The table below lists the formation energy and effective hole mass of 14 crystals of space group Pm, as calculated with PBE in VASP.

```
crystal       formation energy (eV/atom)  hole mass (mₑ)
Al5GaSb4AsP                        −0.25            0.16
Si5Ge3                              0.02            0.17
AlGa2In3P6                         −0.34            0.18
MgZnCd8Se10                        −0.68            0.20
Al2Ga6P7N                          −0.41            0.23
Al5GaAs2P4                         −0.54            0.29
AlGa2BP4                           −0.32            0.31
Zn7HgSeS7                          −0.69            0.40
Mg3Cd5O8                           −1.61            0.52
AlGa2BN4                           −0.67            0.59
Sc2AlGaIn2N6                       −0.65            0.67
LuYSc2O6                           −3.55            0.93
LaLu2BiO6                          −2.84            1.78
La2LuAlO6                          −3.35            2.70
```

- In general, the effective hole mass decreases as the formation energy increases, although the correspondence is not strict.
- One departure concerns AlGa2BP4 and MgZnCd8Se10. With a formation energy of −0.32 eV/atom, AlGa2BP4 exceeds MgZnCd8Se10 (−0.68 eV/atom), while its effective hole mass, at 0.31 mₑ, is larger than that of MgZnCd8Se10, at 0.20 mₑ.
- Of the crystals in the table, 3 contain lutetium. Their mean formation energy is −3.25 eV/atom, while that of the remaining crystals is −0.56 eV/atom.
- The formation energy ranges from −3.55 eV/atom for LuYSc2O6 to 0.02 eV/atom for Si5Ge3.